Calculated mean nearest-neighbour distance and Fermi velocity of crystals that contain gallium

I used CP2K with LDA to calculate the mean nearest-neighbour distance and Fermi velocity of 10 crystals that contain gallium. The table collects the results. No calculation was needed for the mean atomic mass, since the formula fixes it.

```
crystal  structure  mean nearest-neighbour distance (Å)  mean atomic mass (u)  mean Fermi velocity (×10⁵ m/s)
ZnGaCu        Pmmm                               2.4570                    66                          10.875
GaSb         I-4m2                               2.8099                    96                          12.309
GaSe     NiAs type                               2.7157                    74                           9.115
GaAlAs2       R-3m                               2.6129                    62                           7.526
GaInP2        R-3m                               2.5864                    62                           7.414
MgGaCu2      I-4m2                               2.6385                    55                           9.099
GaInTe2       R-3m                               2.9562                   110                           9.638
GaBPN         P3m1                               2.0214                    31                          11.842
GaInSb2       R-3m                               2.8784                   107                           9.216
YGa2        P6/mmm                               2.6212                    76                           6.514
```

Sorting the crystals by Fermi velocity does not bring their mean atomic mass into any recognisable order. In Fermi velocity, GaSe and GaInSb2 are almost equal, at 9.115 ×10⁵ m/s and 9.216 ×10⁵ m/s. In mean atomic mass they are not, at 74 u and 107 u. The Fermi velocity ranges from 6.514 ×10⁵ m/s for YGa2 to 12.309 ×10⁵ m/s for GaSb.